**Crystals that contain gold: calculated formation energy and density**

The table below lists the formation energy and density of 16 crystals that contain gold, all calculated with r2SCAN in the unnamed plane-wave code.

| crystal | formation energy (eV/atom) | density (g/cm³) |
|---|---|---|
| Co3Au3Sn2 (R-3m) | 0.1677 | 12.359 |
| Au8GePb3 (P-4m2) | 0.0338 | 14.845 |
| AgAu2Pt3 (C2) | 0.0154 | 18.497 |
| Au8Sn (I4/mmm) | 0.0086 | 17.247 |
| InAu (CsCl type) | -0.1055 | 12.532 |
| Cu2AuPdSn2 (P4/nmm) | -0.1436 | 10.678 |
| Zn2AgAu (Heusler) | -0.1522 | 11.667 |
| In7CuAu4 (P-43m) | -0.2222 | 10.114 |
| Cu2AuCl3 (P-3m1) | -0.2723 | 6.661 |
| Na4AgAu3Te2Se2 (Fmm2) | -0.5585 | 7.122 |
| Al8AgAu4Pt3 (P1) | -0.6148 | 10.611 |
| AlAuSeS (I2_12_12_1) | -0.6473 | 6.199 |
| LaGaAu (P6_3/mmc) | -0.8519 | 9.437 |
| YAuGe (P6_3mc) | -0.9334 | 9.488 |
| LiAuO (Fddd) | -0.9938 | 9.455 |
| InAuO2 (P6_3/mmc) | -1.1698 | 9.676 |

The formation energy is highest for Co3Au3Sn2 (0.1677 eV/atom) and lowest for InAuO2 (-1.1698 eV/atom). As a rule, though not in every case, the crystals with a higher formation energy are also those with a higher density. A counterexample is Cu2AuCl3, whose formation energy (-0.2723 eV/atom) is higher than that of InAuO2 (-1.1698 eV/atom) but whose density (6.661 g/cm³) is lower than the value for InAuO2 (9.676 g/cm³). Taken as a group, the 3 crystals that contain tin average 0.0109 eV/atom in formation energy, against -0.4979 eV/atom for all other entries.